Calculated net spin moments per atom of crystals that contain manganese

For 11 crystals that contain manganese, the net spin moments per atom were calculated with revPBE using GPAW, and the results are collected in the table below. The crystal structures used in these calculations had previously been relaxed with PBEsol. Whereas the other quantities were calculated, the mean atomic mass is fixed by the chemical formula.

| crystal | mean atomic mass (u) | net moment per atom (μB) |
|---|---|---|
| Cs2MnH5F (I4mm) | 38.31 | 0.33 |
| TiMnIn2Te4 (I-42m) | 105.36 | 0.00 |
| MnCoS (P-43m) | 48.64 | 1.17 |
| Cs2MnH3F3 (Fmm2) | 42.31 | 0.33 |
| La2MnAlO6 (C2/m) | 45.57 | 0.40 |
| Cs2MnF6 (Fm-3m) | 48.31 | 0.33 |
| MnZnAs (P4/nmm) | 65.08 | 0.00 |
| MnPd (P4/mmm) | 80.68 | 2.20 |
| MnFeNi3Pt3 (Pmm2) | 109.01 | 1.22 |
| Cs2MnH6 (Fm-3m) | 36.31 | 0.33 |
| MnCoB (Fmmm) | 41.56 | 0.71 |

There is no evident relation in this table between the net spin moment per atom of a crystal and its mean atomic mass.